Below are 11 crystals that contain mercury with their bulk modulus, density and mean nearest-neighbour distance, as calculated using SIESTA with LDA. The column for mean atomic mass follows from each formula and is not an output of the calculations. Volumes from LDA tend to be slightly smaller than measured ones, which makes the densities slightly too high.

| crystal | structure | mean atomic mass (u) | bulk modulus (GPa) | density (g/cm³) | mean nearest-neighbour distance (Å) |
|---|---|---|---|---|---|
| Zn5Hg2TeS6 | R3m | 75 | 73 | 5.7 | 2.3702 |
| Cd2HgSeS2 | P3m1 | 95 | 65 | 6.2 | 2.5250 |
| Hg2SeS | P-4m2 | 128 | 63 | 7.9 | 2.5704 |
| Hg2TeSe | R3m | 152 | 57 | 8.1 | 2.6780 |
| AlCdAgHgTe4 | I-4 | 120 | 52 | 6.3 | 2.6798 |
| ZnCdHgTe3 | P3m1 | 127 | 56 | 6.9 | 2.6806 |
| AlAgHg2Te4 | I-42m | 131 | 54 | 6.9 | 2.6833 |
| Hg3Te2Se | I-4m2 | 156 | 56 | 8.1 | 2.7274 |
| HgTe | zinc blende | 164 | 54 | 8.1 | 2.7971 |
| HgCdSe2 | P4/mmm | 118 | 82 | 8.8 | 2.8115 |
| HgTe | wurtzite | 164 | 48 | 7.9 | 2.8165 |

The largest mean nearest-neighbour distance in the table belongs to HgTe (wurtzite) (2.8165 Å), the smallest to Zn5Hg2TeS6 (2.3702 Å). As a general tendency, a larger mean nearest-neighbour distance goes with a higher density in this table. One exception: AlAgHg2Te4 has the larger mean nearest-neighbour distance (2.6833 Å against 2.6780 Å for Hg2TeSe), yet its density (6.9 g/cm³) is lower than that of Hg2TeSe (8.1 g/cm³). Likewise, HgTe (wurtzite) shows a larger mean nearest-neighbour distance than Hg3Te2Se (2.8165 Å vs. 2.7274 Å), while its density is lower (7.9 g/cm³ vs. 8.1 g/cm³). For Hg2TeSe and AlCdAgHgTe4, mean nearest-neighbour distance is almost identical at 2.6780 Å and 2.6798 Å, whereas density differs clearly, at 8.1 g/cm³ and 6.3 g/cm³.